## Computed minimum direct gaps for crystals of space group P3m1

Calculations with revPBE in FLEUR gave the minimum direct gaps of 9 crystals of space group P3m1, which are collected in the table below. Prior to these calculations, PBEsol had been used to relax the crystal structures. The mean atomic mass was determined from the chemical formula and not from the calculations.

| crystal | mean atomic mass (u) | minimum direct gap (eV) |
|---|---|---|
| Y2Sc3GaN6 | 39 | 1.12 |
| SrGaSiH | 47 | 1.26 |
| Ga6AsP5 | 54 | 1.41 |
| Mg4TeSe3 | 58 | 1.87 |
| SrGaGeH | 58 | 0.61 |
| Al2GaAs3 | 58 | 1.21 |
| LiAg2BrCl2 | 62 | 1.98 |
| SrGaSnH | 69 | 0.70 |
| AlIn2As2P | 73 | 0.64 |

Of the crystals in the table, LiAg2BrCl2 had the largest minimum direct gap, at 1.98 eV, and SrGaGeH the smallest, at 0.61 eV. No clear relation between the mean atomic mass and the minimum direct gap was apparent in this table. It should be kept in mind that calculations of this kind did not establish that each crystal could be prepared, and some existed only in theory.